So far, 10 crystals of four elements have been calculated with PBE+D3(BJ) in GPAW 26.7.0, and their formation energy, density and volume per atom are listed in the table. Mean atomic masses were taken from the formulas, not from the calculations.

\begin{tabular}{lrrrr}
\hline
crystal & formation energy (eV/atom) & density (g/cm³) & mean atomic mass (u) & volume per atom (Å³) \\
\hline
InCuI2Br2 (P2/m) & -0.69 & 5.50 & 99 & 29.8 \\
HfSn2Se5S (Cm) & -0.69 & 6.26 & 94 & 24.8 \\
Sn2Te2SeS (P3m1) & -0.24 & 6.22 & 101 & 26.9 \\
Sb8Te10SeS (P-1) & -0.15 & 6.46 & 118 & 30.3 \\
Sn4Te3Se3S2 (P3m1) & -0.28 & 6.11 & 97 & 26.2 \\
Al2Ga3As4P (Cm) & -0.37 & 4.38 & 59 & 22.5 \\
AsPTeSe2 (Cm) & -0.02 & 5.62 & 78 & 23.1 \\
ZrSn3Se7S (Cm) & -0.60 & 5.72 & 86 & 25.0 \\
Zr2TeSe2S (Pm) & -1.31 & 5.54 & 83 & 25.0 \\
NbMo3SeS7 (P3m1) & -1.01 & 5.30 & 57 & 17.8 \\
\hline
\end{tabular}

At 6.46 g/cm³, the density of Sb8Te10SeS is the highest in the set, while Al2Ga3As4P comes lowest with 4.38 g/cm³. Where the mean atomic mass is higher, the density is usually higher too. The trend does not hold for InCuI2Br2 and ZrSn3Se7S. Although InCuI2Br2 has the higher mean atomic mass (99 u against 86 u), its density is lower: 5.50 g/cm³ against 5.72 g/cm³. Since density is mean atomic mass divided by volume per atom, the larger volume per atom of InCuI2Br2 (29.8 Å³ against 25.0 Å³ for ZrSn3Se7S) makes it the less dense of the two, despite its heavier atoms.